## Results for crystals of space group C2/m that contain tin: band gaps

Using the unnamed code at the HSE06 level, we calculated the band gaps of 14 crystals of space group C2/m that contain tin. The values are listed below. The geometries come from an earlier relaxation with r2SCAN. No calculation was needed for the mean atomic mass, which is obtained from the formula.

```
crystal	band gap (eV)	mean atomic mass (u)
Al2Ga2SnO8	4.8	34
ZnSnO2	0.0	54
SnO2	2.9	50
HgSn5Se6	0.0	106
SiSn3O8	3.2	43
BeSn2Pb3Te6	0.5	136
HgSn2Pb3Te6	0.0	152
CaCu2Sn2	0.0	81
SiGeSn	0.5	73
Na2CoSnO4	3.0	36
GeSn3O8	2.9	46
HfSn3O8	3.8	55
MgSn2Pb3Te6	0.9	137
Si4Sn	0.7	46
```

On the whole, the mean atomic mass is lower where the band gap is larger. The trend does not hold everywhere. Compare MgSn2Pb3Te6 and ZnSnO2, with a band gap of 0.9 eV and 0.0 eV respectively. Although MgSn2Pb3Te6 has the larger band gap, its mean atomic mass of 137 u is higher than the 54 u found for ZnSnO2. Of the crystals in the table, 7 contain oxygen. Their mean band gap is 2.9 eV, whereas that of the rest is 0.4 eV. Whether all of these crystals can be made is not something this type of calculation can answer, and some exist only on paper.